All values below come from PBE calculations in the unnamed plane-wave code and give the density of states near the Fermi level, mean nearest-neighbour distance and work function of 7 films that contain silicon.

| crystal | crystal structure | film | DOS within 0.2 eV of the Fermi level (states/eV per atom) | mean nearest-neighbour distance (Å) | work function (eV) |
|---|---|---|---|---|---|
| HfSi2(110) | – | 11 Å, Hf at the surface | 0.38 | 2.528 | 3.21 |
| ZrHfW2Si4(010) | – | 10 Å, Hf at the surface | 0.68 | 2.519 | 3.67 |
| Ta2Ni5Pd5Si5Ge3(100) | – | 8 Å, Ta at the surface | 0.53 | 2.384 | 4.35 |
| WMoSi2Ge2(100) | Cmmm | 9.3 Å | 0.56 | 2.565 | 4.36 |
| W2MoSi6(010) | Fmmm | 3.9 Å | 1.12 | 2.516 | 4.49 |
| NiPdSi2(100) | Pmn2_1 | 10.1 Å | 0.39 | 2.317 | 4.65 |
| CoNiSi3Ge(11-20) | – | 8 Å, Co at the surface | 0.44 | 2.342 | 4.87 |

As a rule, where the mean nearest-neighbour distance is larger, the work function is smaller. Exceptions exist, among them WMoSi2Ge2(100) and ZrHfW2Si4(010). The mean nearest-neighbour distance of WMoSi2Ge2(100) is larger (2.565 Å versus 2.519 Å), while its work function is larger (4.36 eV versus 3.67 eV).